Table of band gap, bulk modulus and Debye temperature for crystals of 5 elements

This table holds the band gap, bulk modulus and Debye temperature of 8 crystals of 5 elements. The numbers come from r2SCAN calculations run in the unnamed code.

```
crystal         structure  band gap (eV)  bulk modulus (GPa)  elastic Debye temperature (K)
BaSrTiSnO6            I-4            3.5              171.34                          568.4
BaSrHfTiO6           Pmm2            3.0              155.40                          525.4
Al2B4Sb2As3P           Cm            0.7               99.51                          506.2
Ti2Al2RhIrRu2        I4mm            0.0              230.48                          482.5
AlGa4InAs3P3           P1            1.4               76.68                          376.0
BaSrAgSbO6            I-4            1.1              118.89                          360.9
NaLi2Lu3Rh3Sb3       Imm2            0.7              105.14                          299.4
CdAg2PbTeS3            Cm            0.0               48.48                          164.3
```

As a rule, a higher Debye temperature comes with a larger band gap. There may be exceptions. Take Al2B4Sb2As3P and AlGa4InAs3P3. The Debye temperature of Al2B4Sb2As3P is higher (506.2 K vs. 376.0 K), but its band gap is smaller (0.7 eV vs. 1.4 eV). This goes against the trend.

Ti2Al2RhIrRu2 and BaSrAgSbO6 are also an exception. Ti2Al2RhIrRu2 has the higher Debye temperature (482.5 K against 360.9 K). But its band gap is smaller: 0.0 eV against 1.1 eV. Of all crystals in the table, BaSrTiSnO6 has the highest Debye temperature (568.4 K). CdAg2PbTeS3 has the lowest Debye temperature (164.3 K). The mean Debye temperature is 525.4 K for the 3 crystals that contain titanium. It is 341.4 K for the remaining crystals.